Listed: 11 crystals that contain gallium, with their bulk modulus and density from AM05 calculations in SIESTA.

```
crystal	structure	bulk modulus (GPa)	density (g/cm³)
LiGa2Pt	Heusler	110.55	9.962
GaIn2Sb3	P3m1	43.14	5.510
GaSb	zinc blende	49.78	5.435
GaIn3As4	P-43m	58.20	5.431
GaInAs2	P-4m2	58.49	5.344
AlGaInSb3	P3m1	46.98	5.107
Sc2GaInO6	R-3	138.21	5.002
GaIn3P4	P-43m	67.50	4.570
GaAlAs2	P-4m2	69.81	4.418
GaAlAs2	R3m	69.68	4.396
Ga2CdS4	I-4	38.17	3.978
```

The highest density belongs to LiGa2Pt, at 9.962 g/cm³. The lowest belongs to Ga2CdS4, at 3.978 g/cm³. Bulk modulus and density appear unrelated in these data.